Formation energy and band gap across a set of crystals with the rock-salt structure that contain sulfur

We calculated the formation energy and band gap of 9 crystals with the rock-salt structure that contain sulfur with PBE+D3(BJ), running the calculations in Quantum ESPRESSO 7.5. The table gathers the results.

<table>
<tr><th>crystal</th><th>formation energy (eV/atom)</th><th>band gap (eV)</th></tr>
<tr><td>HgS</td><td>-0.13</td><td>0.000</td></tr>
<tr><td>InS</td><td>-0.54</td><td>0.000</td></tr>
<tr><td>ZnS</td><td>-0.63</td><td>0.000</td></tr>
<tr><td>CdS</td><td>-0.63</td><td>0.220</td></tr>
<tr><td>MgS</td><td>-1.62</td><td>2.852</td></tr>
<tr><td>LuS</td><td>-2.08</td><td>0.000</td></tr>
<tr><td>BaS</td><td>-2.25</td><td>2.175</td></tr>
<tr><td>SrS</td><td>-2.33</td><td>2.447</td></tr>
<tr><td>CaS</td><td>-2.36</td><td>2.287</td></tr>
</table>

Scanning the formation energy column, you will find the largest value for HgS, at -0.13 eV/atom, and the smallest for CaS, at -2.36 eV/atom. There is a tendency here, though not a strict law. A larger band gap generally goes with a lower formation energy. CdS and LuS run against this tendency. CdS has the larger band gap of the two (0.220 eV and 0.000 eV), while its formation energy is higher (-0.63 eV/atom and -2.08 eV/atom).